We used VASP with PBE to calculate the net spin moment per atom outside the frozen 4f shells, formation energy and volume per atom of 8 crystals of four elements. The table shows what came out. The mean atomic mass in the table is not a calculated result, since it follows directly from the formula.

```json
[
  {"crystal": "Pr4TbNi2Sb", "structure": "I4/mcm", "mean atomic mass (u)": 120.21, "net moment per atom, without frozen 4f (μB)": 0.00, "formation energy (eV/atom)": -0.47, "volume per atom (Å³)": 26.89},
  {"crystal": "Tb2Fe3Si3Ge2", "structure": "Ibam", "mean atomic mass (u)": 71.49, "net moment per atom, without frozen 4f (μB)": 0.00, "formation energy (eV/atom)": -0.58, "volume per atom (Å³)": 15.49},
  {"crystal": "TmCoPdGe2", "structure": "P4/nmm", "mean atomic mass (u)": 95.91, "net moment per atom, without frozen 4f (μB)": 0.00, "formation energy (eV/atom)": -0.64, "volume per atom (Å³)": 17.08},
  {"crystal": "NdNi3Rh3As4", "structure": "P-6m2", "mean atomic mass (u)": 84.43, "net moment per atom, without frozen 4f (μB)": 0.00, "formation energy (eV/atom)": -0.58, "volume per atom (Å³)": 15.12},
  {"crystal": "LaTm4Fe10Si10", "structure": "I4/mmm", "mean atomic mass (u)": 66.16, "net moment per atom, without frozen 4f (μB)": 0.00, "formation energy (eV/atom)": -0.66, "volume per atom (Å³)": 14.98},
  {"crystal": "Dy2Y2Ga5Co9", "structure": "R-3m", "mean atomic mass (u)": 76.77, "net moment per atom, without frozen 4f (μB)": 0.14, "formation energy (eV/atom)": -0.38, "volume per atom (Å³)": 15.12},
  {"crystal": "Nd2Mn3Si2Ge3", "structure": "Ibam", "mean atomic mass (u)": 72.74, "net moment per atom, without frozen 4f (μB)": 0.21, "formation energy (eV/atom)": -0.44, "volume per atom (Å³)": 17.43},
  {"crystal": "Nd4Fe16B3C", "structure": "P-6m2", "mean atomic mass (u)": 63.12, "net moment per atom, without frozen 4f (μB)": 1.25, "formation energy (eV/atom)": -0.11, "volume per atom (Å³)": 13.35}
]
```

Crystals with a higher mean atomic mass mostly also have a larger volume per atom. NdNi3Rh3As4 and Nd2Mn3Si2Ge3 depart from this pattern. The mean atomic mass is higher for NdNi3Rh3As4 (84.43 u) than for Nd2Mn3Si2Ge3 (72.74 u), yet the volume per atom of NdNi3Rh3As4, at 15.12 Å³, is smaller than the 17.43 Å³ found for Nd2Mn3Si2Ge3. The volume per atom ranges from 13.35 Å³ for Nd4Fe16B3C up to 26.89 Å³ for Pr4TbNi2Sb.